Calculated bulk modulus and Poisson's ratio of crystals of four elements

This table gives calculated bulk modulus and Poisson's ratio for 6 crystals of four elements. The calculations used PET-MAD-S 1.6 and were run in UPET 0.3.1.

```
crystal     structure  bulk modulus (GPa)  Poisson's ratio
HfTi4CN4         Imm2               246.5            0.238
Sc3GaIn2N6       P2/m               204.0            0.270
SiGeSnN4       P2_1/m               182.0            0.342
RbKCd2F6        Fm-3m                65.1            0.324
NaY2Zn8In        Pmm2                61.7            0.305
Y4P2SeS2        P-42m                51.2            0.412
```

Among these crystals, Y4P2SeS2 shows the highest Poisson's ratio (0.412), while HfTi4CN4 shows the lowest (0.238). There is a general tendency for the Poisson's ratio to be lower when the bulk modulus is higher.

Compared with NaY2Zn8In, SiGeSnN4 has a higher bulk modulus (182.0 GPa versus 61.7 GPa) but a higher Poisson's ratio (0.342 versus 0.305), contrary to the general pattern. A mean Poisson's ratio of 0.283 is found for the 3 crystals that contain nitrogen, against 0.347 for all others in the table.